Below are 6 crystals of space group Pmmn that contain sulfur. Their lattice parameter a and band gap come from PBEsol calculations carried out in Quantum ESPRESSO.

```
crystal   a (Å)  band gap (eV)
CaZnS2     3.73            2.1
SrFe2S2O   3.76            0.0
Fe2PbS2O   3.55            0.0
BaFe2S2O   3.86            0.0
ZnPbS2     3.71            0.3
CaFe2S2O   3.54            0.0
```

Knowing the band gap of a crystal in this table says little about its lattice parameter a. Of all entries, BaFe2S2O has the largest lattice parameter a (3.86 Å) and CaFe2S2O has the smallest (3.54 Å).